Results for point defects in crystals that contain oxygen: maximum atomic spin moment and change in volume per atom

The maximum atomic spin moment and change in volume per atom of 9 point defects in crystals that contain oxygen were computed at the r2SCAN+D3(BJ)-ATM level with the unnamed plane-wave code. The table below collects the results.

| crystal | crystal structure | defect | max. spin moment of an atom (μB) | change in volume (%) |
|---|---|---|---|---|
| SrTiO3 | cubic perovskite | Ca-doped, cell of 40 atoms | 0.1 | 4.2 |
| LaGaO3 | R-3c | Cd-doped, cell of 30 atoms | 0.1 | 3.7 |
| MgWO4 | P2/c | Ag-doped, cell of 24 atoms | 0.5 | 3.5 |
| HfO2 | P4_2/nmc | Bi-doped, cell of 48 atoms | 0.2 | 1.5 |
| MgO | rock salt | Rh-doped, cell of 54 atoms | 0.7 | 0.8 |
| ZrO2 | P4_2/nmc | Ru-doped, cell of 48 atoms | 1.3 | 0.6 |
| Ba2LaRuO6 | P-1 | N-doped, cell of 40 atoms | 1.8 | 0.4 |
| K2TaNbO6 | P4/mmm | Ru-doped, cell of 40 atoms | 1.5 | −1.0 |
| Nb2O5 | C2/c | Ge-doped, cell of 28 atoms | 0.7 | −1.8 |

Crystals with a larger maximum atomic spin moment mostly had a smaller change in volume per atom. One exception was N-doped Ba2LaRuO6: its maximum atomic spin moment was larger than that of Ge-doped Nb2O5 (1.8 μB against 0.7 μB), yet its change in volume per atom was larger (0.4 % against −1.8 %).